For 9 crystals of space group P4/mmm I computed minimum direct gaps at the HSEsol level in the unnamed plane-wave code. The table gives the values. For the structures, I used those obtained earlier by relaxation with PBEsol. The column with the mean atomic mass comes from the formulas, not from the calculations. These calculations do not show whether all of these crystals can be made, and some of them exist only on paper.

<table>
<tr><th>crystal</th><th>mean atomic mass (u)</th><th>minimum direct gap (eV)</th></tr>
<tr><td>BaCaHf2O6</td><td>63.0</td><td>5.4</td></tr>
<tr><td>Ba2ScSbO6</td><td>53.7</td><td>2.2</td></tr>
<tr><td>KLaSn2O6</td><td>51.1</td><td>3.6</td></tr>
<tr><td>Ba2ScNbO6</td><td>50.9</td><td>1.9</td></tr>
<tr><td>Ba2NbAlO6</td><td>49.1</td><td>2.0</td></tr>
<tr><td>La2YAlO6</td><td>49.0</td><td>3.2</td></tr>
<tr><td>BaCaZr2O6</td><td>45.6</td><td>5.1</td></tr>
<tr><td>BaSrTi2O6</td><td>41.7</td><td>3.4</td></tr>
<tr><td>BaCaTi2O6</td><td>36.9</td><td>3.5</td></tr>
</table>

No clear connection between the mean atomic mass and the minimum direct gap shows up in these results. Averaged over the 3 crystals that contain calcium, the minimum direct gap is 4.7 eV, against 2.7 eV for the remaining ones. The mean atomic mass hardly separates KLaSn2O6 from Ba2ScNbO6 (51.1 u against 50.9 u). The minimum direct gap, however, does: 3.6 eV for KLaSn2O6, 1.9 eV for Ba2ScNbO6.